The table below gives surface energy, net spin moment per atom, work function and mean nearest-neighbour distance for 8 films with (100) faces that contain nickel, calculated with PBE using VASP 6.6.1.

| crystal | crystal structure | film | surface energy (J/m²) | net moment per atom (μB) | work function (eV) | mean nearest-neighbour distance (Å) |
|---|---|---|---|---|---|---|
| Ni3Pt2(100) | C2/m | 3.7 Å | 2.030 | 0.7 | 5.3 | 2.5324 |
| FeNi6(100) | C2/m | 4.1 Å | 2.166 | 1.0 | 4.7 | 2.4070 |
| Fe3Co2Ni(100) | Cmmm | 7.8 Å | 2.192 | 2.1 | 4.7 | 2.4229 |
| Ni2Pd(100) | Immm | 5.3 Å | 1.898 | 0.6 | 4.6 | 2.4790 |
| FeNiPt(100) | Imm2 | 6.7 Å | 2.044 | 1.4 | 4.5 | 2.5002 |
| MnFeNi2(100) | I-4m2 | 5.3 Å | 2.086 | 2.0 | 4.4 | 2.4627 |
| FeCoNi(100) | Imm2 | 5.0 Å | 2.295 | 1.8 | 4.3 | 2.4013 |
| Fe4Ni(100) | C2/m | 11.6 Å | 2.649 | 2.3 | 4.1 | 2.4235 |

Fe4Ni(100) has the largest net spin moment per atom in the table, at 2.3 μB. The smallest net spin moment per atom belongs to Ni2Pd(100), at 0.6 μB. As a rule, the surface energy is higher where the net spin moment per atom is larger. This is a tendency, not a strict law. Fe3Co2Ni(100) and FeCoNi(100) are an example where the tendency fails: the net spin moment per atom of Fe3Co2Ni(100) is larger (2.1 μB against 1.8 μB), and still its surface energy, 2.192 J/m², is lower than the 2.295 J/m² found for FeCoNi(100).